Results for crystals of space group Cmcm: mean nearest-neighbour distance and density

The table below lists 14 crystals of space group Cmcm with their mean nearest-neighbour distance and density. All values were calculated with PBE in GPAW.

```
crystal      mean nearest-neighbour distance (Å)  density (g/cm³)
TlI                                         3.36             6.51
Mg2Cd                                       3.07             4.11
CaAg                                        3.05             4.49
K2AgAs                                      3.00             3.52
ZnIn2Ge                                     2.77             6.67
CuI                                         2.71             5.94
CdCuAg                                      2.71             9.03
ZrGe                                        2.69             7.20
SrBiBrO2                                    2.52             6.14
LiFeSi2                                     2.41             3.66
RbFe2S3                                     2.36             3.55
Sc2Al3Mo4C3                                 2.27             5.72
NiB                                         1.95             7.13
VAsO4                                       1.77             4.34
```

The density is highest for CdCuAg (9.03 g/cm³) and lowest for K2AgAs (3.52 g/cm³). In this table, the mean nearest-neighbour distance and the density show no clear relation.